**Niobium-doped crystals, computed distance to the site's neighbours and change in volume per atom**

Below are 9 niobium-doped crystals. For each, distance to the site's neighbours and change in volume per atom were calculated with PET-OMat-S, using UPET.

```
crystal     crystal structure                      defect  mean distance to neighbours (Å)  change in volume (%)
TiTaSi4                  F222  Nb-doped, cell of 36 atoms                            2.871                  0.38
TiAl4W                  I-4m2  Nb-doped, cell of 24 atoms                            2.844                  0.35
Cu2ZnSnSe4              I-42m  Nb-doped, cell of 40 atoms                            2.479                 -0.57
CuInS2                  I-42d  Nb-doped, cell of 32 atoms                            2.416                 -0.57
HfSiO4               I4_1/amd  Nb-doped, cell of 36 atoms                            2.170                 -0.49
Ti2AlC               P6_3/mmc  Nb-doped, cell of 32 atoms                            2.159                  0.44
ZrTiO4                   P2_1  Nb-doped, cell of 24 atoms                            2.090                  1.59
SiC                    P6_3mc  Nb-doped, cell of 32 atoms                            2.043                  2.33
TiO2                     Pnma  Nb-doped, cell of 24 atoms                            1.958                  2.55
```

Where the distance to the site's neighbours is larger, the change in volume per atom is mostly smaller. Nb-doped TiTaSi4 and Nb-doped CuInS2 break the trend. The distance to the site's neighbours is larger for Nb-doped TiTaSi4 (2.871 Å) than for Nb-doped CuInS2 (2.416 Å). The change in volume per atom is larger for Nb-doped TiTaSi4 (0.38 %) than for Nb-doped CuInS2 (-0.57 %).